**Table of band gaps for crystals that contain gallium**

Calculations with MS2, run in GPAW, provide the band gaps of the 10 crystals that contain gallium below. The calculations use crystal structures relaxed beforehand with another method, LDA. The formula of each crystal fixes its mean atomic mass, so this column is not a calculated result.

```
crystal     structure  band gap (eV)  mean atomic mass (u)
Al2GaInO6          Cm            3.1                    33
YScGaN3          Imm2            1.2                    41
Ga3InO6            R3            2.6                    42
Al2GaInS6          Cm            2.8                    43
LiGaNi          P-62m            0.0                    45
Ga2Cd3SnO8         Cm            0.7                    52
GaInN2           P3m1            0.4                    53
GaSiGe2            P2            0.0                    61
Al2GaInSe6         Cm            1.8                    71
CsGaCuAs2       P-4m2            0.0                    83
```

- The table shows a tendency for the band gap to be smaller when the mean atomic mass is higher.
- Al2GaInSe6 runs against this trend. Its mean atomic mass is higher than that of LiGaNi (71 u against 45 u), yet its band gap is larger (1.8 eV against 0.0 eV).
- Another exception appears with YScGaN3 and Al2GaInS6. Although Al2GaInS6 has the higher mean atomic mass, 43 u compared with 41 u for YScGaN3, its band gap of 2.8 eV is larger than that of YScGaN3, which is 1.2 eV.